Table of calculated mean nearest-neighbour distance and surface energy: films that contain palladium

The table reports mean nearest-neighbour distance and surface energy for 18 films that contain palladium. These values were not measured but calculated, with PET-OMAD-S in UPET.

| crystal | crystal structure | film | mean nearest-neighbour distance (Å) | surface energy (J/m²) |
|---|---|---|---|---|
| SrPd2As2(100) | P4/nmm | 4.4 Å | 2.5752 | 0.71 |
| PdPb2(101) | I4/mcm | 4.4 Å | 2.7825 | 0.56 |
| PdSeS(010) | P2_1/c | 8.6 Å | 2.2550 | 0.62 |
| CaPd2Ge2(100) | I4/mmm | 4.3 Å | 2.5136 | 0.99 |
| LaPd2Sb2(100) | P4/nmm | 4.6 Å | 2.6916 | 0.67 |
| TiPdSi2(100) | Pmn2_1 | 9.8 Å | 2.4822 | 1.38 |
| NbPd3(100) | I4/mmm | 5.8 Å | 2.6960 | 2.25 |
| PdPt(11-20) | R-3m | 6.9 Å | 2.6397 | 2.05 |
| Ag2PdSn(11-20) | P3m1 | 9.2 Å | 2.6786 | 0.71 |
| CuAuPdSn2(11-20) | P3m1 | 4.4 Å | 2.6452 | 0.76 |
| PdTe2(11-20) | CdI2 type | 10.1 Å | 2.6272 | 0.70 |
| PdPtSnSb(11-20) | P3m1 | 8.2 Å | 2.6542 | 1.02 |
| PdPtTe2(11-20) | P-3m1 | 8.4 Å | 2.6848 | 0.58 |
| LiPd2Ge(110) | Heusler | 8.5 Å | 2.5156 | 0.91 |
| PdSe2(010) | Pa-3 | 9.4 Å | 2.4497 | 0.31 |
| PdPtTe4(001) | P2_1/c | 9.9 Å | 2.6861 | 0.33 |
| AuPd2Te6(10-10) | P-31m | 12.3 Å | 2.6470 | 0.74 |
| ZnPd3(0001) | P6_3/mmc | 6.8 Å | 2.6717 | 1.46 |

When the crystals are compared by mean nearest-neighbour distance, no consistent pattern in the surface energy emerges. The mean nearest-neighbour distance is largest for PdPb2(101) (2.7825 Å) and smallest for PdSeS(010) (2.2550 Å). Despite almost equal mean nearest-neighbour distances, 2.6960 Å for NbPd3(100) and 2.6786 Å for Ag2PdSn(11-20), the two differ markedly in surface energy: 2.25 J/m² against 0.71 J/m².